### Density, elastic constant C44 and bulk modulus in crystals that contain lithium

GPAW 26.7.0 calculations with PBEsol provided the density, elastic constant C44 and bulk modulus of the 16 crystals that contain lithium in the table.

```
crystal             density (g/cm³)  C44 (GPa)  bulk modulus (GPa)
Li4PCl (R-3m)                 1.447      12.22                24.0
Li2TiAl (Heusler)             2.522      75.91                62.1
K2LiInCl6 (P4/mmm)            2.596       2.21                22.8
LiGaS2 (R-3m)                 3.592      34.87                64.2
BaLiAs (P6_3/mmc)             4.555      31.21                38.8
Li2MgPb (P6_3/mmc)            4.603      13.90                29.5
KLiHgTe2 (I-4m2)              5.550       3.81                21.8
Li2CdAg (F-43m)               5.762      33.03                49.4
Li2InAg (Heusler)             5.981      43.56                45.0
Li2AlPt (F-43m)               7.185      64.52                90.1
Li2TlCd (F-43m)               7.219      38.98                39.4
Li2AgPb (F-43m)               7.484      40.05                47.6
Li2GaAu (F-43m)               7.922      58.69                70.0
LiAlPtSn (F-43m)              8.990      34.41               108.3
LiGa2Au (Heusler)             9.066      39.26                81.5
LiCd2Pt (Heusler)            10.637      63.67               101.0
```

Where the elastic constant C44 is higher, the bulk modulus is mostly higher too. Contrary to this tendency, the bulk modulus of Li2TiAl (62.1 GPa) is lower than that of LiAlPtSn (108.3 GPa), even though the elastic constant C44 of Li2TiAl (75.91 GPa) is higher than that of LiAlPtSn (34.41 GPa).